## Results for crystals of space group Ibam that contain boron: lattice parameter c and lattice parameter b

We calculated the lattice parameter c and lattice parameter b of 11 crystals of space group Ibam that contain boron with PBE in VASP 6.6.1 and give the results in the table.

| crystal | c (Å) | b (Å) |
|---|---|---|
| Sm2NiB2C2 | 5.145 | 10.44 |
| Y2MnB2C2 | 5.238 | 9.79 |
| Tb2VB4 | 5.239 | 10.05 |
| Lu2FeB4 | 5.018 | 10.20 |
| Tm2MnB4 | 5.143 | 10.04 |
| Lu2FeB2C2 | 5.044 | 9.64 |
| Tm2CoB4 | 5.041 | 10.43 |
| Tm2FeB4 | 5.061 | 10.31 |
| Er2MnB4 | 5.164 | 10.11 |
| Nd2CrB4 | 5.385 | 10.73 |
| Sm2FeB4 | 5.216 | 10.82 |

The largest lattice parameter b in the set belongs to Sm2FeB4 at 10.82 Å, the smallest to Lu2FeB2C2 at 9.64 Å. Knowing the lattice parameter b of a crystal in this set says little about its lattice parameter c. The 3 crystals that contain carbon have a mean lattice parameter b of 9.96 Å, the others one of 10.34 Å.